# Point defects in crystals that contain selenium: change in volume per atom and distance to the site's neighbours

The table lists the change in volume per atom and distance to the site's neighbours of 10 point defects in crystals that contain selenium, calculated with PET-OMat-S in UPET.

| crystal | crystal structure | defect | change in volume (%) | mean distance to neighbours (Å) |
|---|---|---|---|---|
| ZnCd5Se5S | Pm | 10% Al | -1.3 | 2.463 |
| MgCdSe2 | P3m1 | Zn-doped, cell of 36 atoms | -1.3 | 2.507 |
| SnPb3Se4 | R-3m | Ga-doped, cell of 32 atoms | -1.3 | 3.046 |
| Cu2ZnSnSe4 | I-4 | W-doped, cell of 40 atoms | -0.8 | 2.425 |
| GaInCu2Se4 | I-4 | Si-doped, cell of 32 atoms | -0.1 | 2.369 |
| Cd2TeSe | R3m | As-doped, cell of 28 atoms | 0.0 | 2.623 |
| Zn5SeS4 | R3m | 20% Li | 0.1 | 2.539 |
| ZnSe | wurtzite | As-doped, +2% biaxial strain in the (0001) plane, cell of 36 atoms | 0.2 | 2.410 |
| MgCdSeS | P3m1 | In-doped, cell of 36 atoms | 0.4 | 2.578 |
| ZnCd3Se2S2 | R3m | 12.5% Cl | 1.6 | 2.836 |

The change in volume per atom and the distance to the site's neighbours show no clear relation in this table.